## Calculated values of change in volume per atom, substitution energy and distance to the site's neighbours across point defects in crystals that contain phosphorus

Below we give the change in volume per atom, substitution energy and distance to the site's neighbours for 15 point defects in crystals that contain phosphorus, as calculated with PBEsol in VASP 6.6.1.

```
crystal      crystal structure                                                                defect  change in volume (%)  substitution energy (eV)  mean distance to neighbours (Å)
B2PN                      P3m1                                            Si-doped, cell of 48 atoms                   0.2                      1.22                           1.9094
GaAlP2                   P-4m2                                             N-doped, cell of 32 atoms                  -3.7                     -0.02                           2.0093
Al2B3P5                     Cm                                            Si-doped, cell of 30 atoms                   2.6                      0.53                           2.2553
Sr3P4                     Fdd2                                            Si-doped, cell of 28 atoms                   1.0                      1.20                           2.2717
LiFeP                   P4/nmm                                            As-doped, cell of 24 atoms                   1.1                      0.72                           2.3039
Au2P3                     C2/m                                            Ag-doped, cell of 30 atoms                   0.1                      0.30                           2.3732
NiSi3P4                   Fmm2  As-doped, +0.75% biaxial strain in the (110) plane, cell of 32 atoms                   0.4                      1.50                           2.3784
Al2PN                     P3m1  Hg-doped, −0.5% biaxial strain in the (0001) plane, cell of 36 atoms                   1.6                      1.88                           2.4293
Al4SbAs2P                  R3m                                            Ge-doped, cell of 32 atoms                  -1.7                      0.27                           2.4416
Ga5As4P                    R3m                                            Sn-doped, cell of 30 atoms                   1.7                      1.47                           2.5615
AlGaIn2P4                 P3m1                                            Sn-doped, cell of 32 atoms                   1.9                      1.61                           2.5748
Al7Sb3As2P2                R3m                                            Se-doped, cell of 42 atoms                   0.2                      0.20                           2.5795
Al4Ga2As5P                  Cm                                            Sb-doped, cell of 36 atoms                   1.4                      0.88                           2.5919
In2SbP                     R3m                                             S-doped, cell of 28 atoms                  -1.3                     -0.68                           2.6424
Ga2SbP                    P3m1                                            Te-doped, cell of 36 atoms                   0.4                      0.07                           2.6807
```

The table spans distance to the site's neighbours values between 1.9094 Å, for Si-doped B2PN, and 2.6807 Å, for Te-doped Ga2SbP. No systematic connection between distance to the site's neighbours and substitution energy appears in these data. The 4 crystals that contain antimony have a mean distance to the site's neighbours of 2.5861 Å, and the remaining ones a mean distance to the site's neighbours of 2.3326 Å.

The defects carry no charge, and we compute their energies with the pure elements as the reservoir for exchanged atoms.